**Values of outward shift of the neighbours, defect formation energy, maximum shift of a host atom and density of states near the Fermi level for carbon vacancies**

Here 10 carbon vacancies are listed with outward shift of the neighbours, defect formation energy, maximum shift of a host atom and density of states near the Fermi level. These values were calculated in VASP with PBEsol.

```
crystal     crystal structure                                               defect  mean outward shift of neighbours (Å)  defect formation energy (eV)  max. shift of a host atom (Å)  DOS within 0.4 eV of the Fermi level (states/eV per atom)
MoSi2C3                  P3m1            C vacancy (site 5 of 6), cell of 47 atoms                                −0.258                           0.2                            0.3                                                      0.261
TaNbC2                   R-3m                          C vacancy, cell of 27 atoms                                 0.098                           0.3                            0.1                                                      0.357
HfTaNbC3                 P3m1  C vacancy (next to 3 Hf and 3 Ta), cell of 23 atoms                                 0.057                           1.2                            0.1                                                      0.314
TaC                 NiAs type                          C vacancy, cell of 35 atoms                                 0.074                           1.3                            0.1                                                      0.478
Si5Ge2SnC4                 Cm            C vacancy (site 2 of 4), cell of 23 atoms                                 0.063                           1.5                            0.3                                                      0.194
Hf2Mo2C3                  R3m            C vacancy (site 1 of 3), cell of 27 atoms                                −0.043                           2.0                            0.2                                                      0.457
Si7C                     Amm2                          C vacancy, cell of 31 atoms                                −0.038                           2.4                            0.3                                                      0.223
Zr2AlC               P6_3/mmc                          C vacancy, cell of 31 atoms                                 0.062                           3.0                            0.1                                                      0.485
Hf5Si2C3                 R-3m            C vacancy (site 2 of 2), cell of 29 atoms                                 0.091                           3.3                            0.2                                                      0.374
Ti2InC               P6_3/mmc                          C vacancy, cell of 31 atoms                                 0.074                           3.4                            0.1                                                      0.473
```

The density of states near the Fermi level is highest for the C vacancy in Zr2AlC (0.485 states/eV per atom). It is lowest for the C vacancy in Si5Ge2SnC4 (0.194 states/eV per atom). Where the density of states near the Fermi level is higher, the maximum shift of a host atom is usually smaller. The tendency fails for the C vacancy in Hf2Mo2C3 and the C vacancy in HfTaNbC3. The density of states near the Fermi level is 0.457 states/eV per atom for the C vacancy in Hf2Mo2C3 and 0.314 states/eV per atom for the C vacancy in HfTaNbC3. The maximum shift of a host atom is 0.2 Å for the C vacancy in Hf2Mo2C3 and 0.1 Å for the C vacancy in HfTaNbC3, so that of the C vacancy in Hf2Mo2C3 is larger. Each defect is neutral. Atoms added or removed are taken from or given to the pure elements.